## Calculated volume per atom and band gap for crystals of space group P-4m2

This table collects 13 crystals of space group P-4m2. Their volume per atom and band gap were calculated with SIESTA at the PW91 level. Mean atomic masses are taken from the formulas and are not part of the calculated output.

| crystal | volume per atom (Å³) | band gap (eV) | mean atomic mass (u) |
|---|---|---|---|
| Ga2SbAs | 27.30 | 0.0 | 84 |
| YScPt2Bi2 | 24.50 | 0.0 | 157 |
| In2AsP | 28.44 | 0.0 | 84 |
| KYCdN2 | 22.90 | 0.2 | 54 |
| HfGeO4 | 10.96 | 0.7 | 53 |
| ZnCdTe2 | 32.21 | 0.9 | 108 |
| Cs2Ge2Br3Cl3 | 33.56 | 0.9 | 76 |
| Zn2TeS | 24.27 | 1.1 | 73 |
| Al2AsP | 22.49 | 1.3 | 40 |
| HfSnO4 | 11.80 | 1.5 | 60 |
| MgZnO2 | 12.32 | 2.0 | 30 |
| HfTiO4 | 10.74 | 2.4 | 48 |
| ZrHfO4 | 11.46 | 4.2 | 56 |

Of all entries, HfTiO4 has the smallest volume per atom and Cs2Ge2Br3Cl3 the largest, at 10.74 Å³ and 33.56 Å³ respectively. Looking at volume per atom and mean atomic mass side by side, most crystals with a larger volume per atom also show a higher mean atomic mass.

The trend does not hold for Cs2Ge2Br3Cl3 and YScPt2Bi2. Cs2Ge2Br3Cl3 has a larger volume per atom than YScPt2Bi2 (33.56 Å³ and 24.50 Å³). Its mean atomic mass of 76 u is still lower than the 157 u of YScPt2Bi2. Al2AsP and ZrHfO4 form another exception. The volume per atom of Al2AsP is 22.49 Å³ and that of ZrHfO4 is 11.46 Å³, so Al2AsP has the larger volume per atom of the two. Its mean atomic mass, however, is lower: 40 u for Al2AsP against 56 u for ZrHfO4. The 5 crystals that contain oxygen have a mean volume per atom of 11.46 Å³. The others average 26.96 Å³. Similar volume per atom does not guarantee similar mean atomic mass: YScPt2Bi2 has 24.50 Å³ and 157 u, while Zn2TeS has 24.27 Å³ and 73 u. The band gaps here come from PW91, which usually underestimates them compared with measurement.